This table collects AM05 results for the formation energy, volume per atom and minimum direct gap of 20 crystals of three elements. I performed the calculations with SIESTA 5.4.2.

```
crystal,structure,formation energy (eV/atom),volume per atom (Å³),minimum direct gap (eV)
CaTiO3,P4mm,-3.308,11.583,2.8
HfTiO4,P-4m2,-3.259,10.357,2.4
MgV2O6,C2/m,-2.575,12.967,2.7
HfSnO4,Pnc2,-2.567,12.137,2.8
CuScO2,R-3m,-2.374,12.654,2.3
PbTiO3,cubic perovskite,-2.365,12.191,1.6
TiSnO4,I-4m2,-2.235,13.001,2.7
TaNO,P2_1/c,-2.099,10.579,2.1
CdSnO3,R-3,-1.394,13.230,1.0
AlGa2N3,Cm,-0.934,11.166,2.6
LiHS,Pmc2_1,-0.783,16.130,3.4
LiHS,Pcca,-0.783,16.135,3.4
Zn2CdS3,P3m1,-0.620,21.552,1.6
Zn3Cd2S5,R3m,-0.613,21.921,1.6
Al3As2P,P3m1,-0.452,22.407,2.2
Cd2TeS,P-4m2,-0.438,29.186,0.6
Ga4AsP3,Amm2,-0.381,21.160,1.3
In4AsP3,Amm2,-0.216,26.662,0.3
HgZnTe2,P6_3mc,-0.213,32.040,0.2
InBN2,P3m1,-0.042,10.527,0.8
```

Of all entries, InBN2 has the highest formation energy (-0.042 eV/atom) and CaTiO3 the lowest (-3.308 eV/atom). A larger minimum direct gap mostly goes along with a lower formation energy in this set.

Compare LiHS (Pmc2_1) and HfTiO4. The minimum direct gap of LiHS (Pmc2_1) is larger (3.4 eV against 2.4 eV), but its formation energy is higher (-0.783 eV/atom against -3.259 eV/atom), contrary to the tendency. I find another exception in LiHS (Pcca) and CuScO2. With 3.4 eV against 2.3 eV, LiHS (Pcca) has the larger minimum direct gap, but its formation energy is higher than that of CuScO2, at -0.783 eV/atom compared with -2.374 eV/atom. The 9 crystals that contain oxygen have a mean formation energy of -2.464 eV/atom, against -0.498 eV/atom for the rest.